# Table of density and mean nearest-neighbour distance for crystals that contain magnesium

We calculate the density and mean nearest-neighbour distance of 16 crystals that contain magnesium. We use SevenNet-0 and run the calculations in SevenNet 0.13.0. The table below shows the results. The mean atomic mass is not a calculated result. It follows from the formula alone.

| crystal | density (g/cm³) | mean atomic mass (u) | mean nearest-neighbour distance (Å) |
|---|---|---|---|
| MgCu4Sn (F-43m) | 7.5 | 66 | 2.638 |
| LuMg3 (Cu3Au type) | 4.2 | 62 | 3.264 |
| Cs3Mg3BrCl8 (Cm) | 3.2 | 56 | 2.771 |
| Mg2TeS (R3m) | 3.0 | 52 | 2.564 |
| Mg2ZnCd3O6 (P2/m) | 6.1 | 46 | 2.128 |
| MgNi3C (Pm-3m) | 6.4 | 42 | 2.063 |
| NaMgAs (P4/nmm) | 2.9 | 41 | 2.814 |
| Mg2PBr (R3m) | 2.4 | 40 | 2.499 |
| Mg2AsCl (R-3m) | 3.0 | 40 | 2.733 |
| RbNaMg2F6 (P4/mmm) | 3.4 | 27 | 2.184 |
| Mg4SiSnO8 (F-43m) | 4.1 | 27 | 1.889 |
| MgMnO3 (R-3) | 4.2 | 25 | 1.948 |
| RbNa3Mg4F12 (Im-3m) | 3.1 | 24 | 2.161 |
| Mg3N2 (P6_3/mmc) | 2.6 | 20 | 2.088 |
| LiMgPO4 (Pnma) | 2.9 | 18 | 1.709 |
| Mg2FeH6 (Fm-3m) | 2.8 | 12 | 1.716 |

The mean nearest-neighbour distance of LuMg3 is 3.264 Å. This is the largest value here. The smallest value belongs to LiMgPO4, at 1.709 Å. The mean nearest-neighbour distance and the mean atomic mass tend to rise together. A larger mean nearest-neighbour distance usually goes with a higher mean atomic mass.

An exception is RbNaMg2F6 against MgNi3C. Its mean nearest-neighbour distance is larger (2.184 Å against 2.063 Å), yet its mean atomic mass is lower (27 u against 42 u). The mean nearest-neighbour distance of MgNi3C is 2.063 Å. The mean nearest-neighbour distance of Mg3N2 is 2.088 Å, nearly the same. Yet the mean atomic mass is 42 u for MgNi3C and 20 u for Mg3N2.